**Calculated minimum direct gap and ionisation energy for films with (110) faces**

All values in the table are calculated results: the minimum direct gap and ionisation energy of 9 films with (110) faces, obtained with HSE06 in VASP. For the crystal structures we relied on a previous relaxation done with LDA.

| crystal | crystal structure | film | minimum direct gap (eV) | ionisation energy (eV) |
|---|---|---|---|---|
| In3Sb2As(110) | – | 14 Å, As at the surface | 1.1 | 4.9 |
| GaAs(110) | Pa-3 | 9.7 Å | 0.9 | 5.0 |
| ZnTe(110) | zinc blende | 6.4 Å | 2.8 | 5.6 |
| InAlN2(110) | I-42d | 4.9 Å | 1.9 | 5.7 |
| GaCuSe2(110) | I-42d | 7.8 Å | 2.2 | 5.8 |
| AlP(110) | zinc blende | 5.8 Å | 1.2 | 6.1 |
| ZnSe(110) | zinc blende | 5.9 Å | 3.1 | 6.2 |
| Ga2S3(110) | Imm2 | 13.7 Å | 3.5 | 7.1 |
| Cs2NaScF6(110) | Fm-3m | 12.1 Å | 7.8 | 9.2 |

Cs2NaScF6(110) comes out with the highest ionisation energy in the table, 9.2 eV, while In3Sb2As(110) has the lowest, 4.9 eV. Most of the time, the crystals whose minimum direct gap is larger are also the ones whose ionisation energy is higher. This does not hold for ZnTe(110) and AlP(110), though: the minimum direct gap of ZnTe(110) is larger (2.8 eV compared with 1.2 eV), yet its ionisation energy is lower than that of AlP(110) (5.6 eV compared with 6.1 eV).